Calculated band gaps of crystals that contain chlorine

For 12 crystals that contain chlorine, the band gaps were calculated with PBE using CP2K, and the results are given below. The crystal structures used here had been relaxed beforehand with PBEsol. The mean atomic mass is not a calculated result but follows directly from the chemical formula.

```
crystal	mean atomic mass (u)	band gap (eV)
Na3Ag2Cl5 (Immm)	46.20	1.95
LiAgCl2 (P4/mmm)	46.43	1.35
Rb6BrCl5 (Cmmm)	64.16	4.59
Li4BrCl3 (C2/m)	26.75	5.59
LiAuAsCl (Pmmn)	78.57	0.00
Na3ClF2 (C2/m)	23.74	5.00
FeAsCl (Pmn2_1)	55.41	0.40
AgAuCl2 (R-3m)	93.94	0.00
Ag2AuCl3 (P-3m1)	86.51	0.00
Li2MnCl4 (Cmmm)	30.09	1.99
SrBiClO2 (Cmcm)	72.81	3.47
Rb2K3Cl5 (C2/m)	46.55	5.14
```

The 3 crystals that contain gold have a mean band gap of 0.00 eV, the remaining ones a mean of 3.28 eV. In general, a larger band gap goes with a lower mean atomic mass in this table, although the relation does not hold for every pair. Against this tendency, the mean atomic mass of Rb6BrCl5 (64.16 u) is higher than that of Na3Ag2Cl5 (46.20 u), even though the band gap of Rb6BrCl5 (4.59 eV) is larger than that of Na3Ag2Cl5 (1.95 eV). Another exception is given by SrBiClO2 and LiAgCl2. Although the band gap of SrBiClO2 is larger than that of LiAgCl2 (3.47 eV against 1.35 eV), the mean atomic mass of SrBiClO2 is higher (72.81 u against 46.43 u).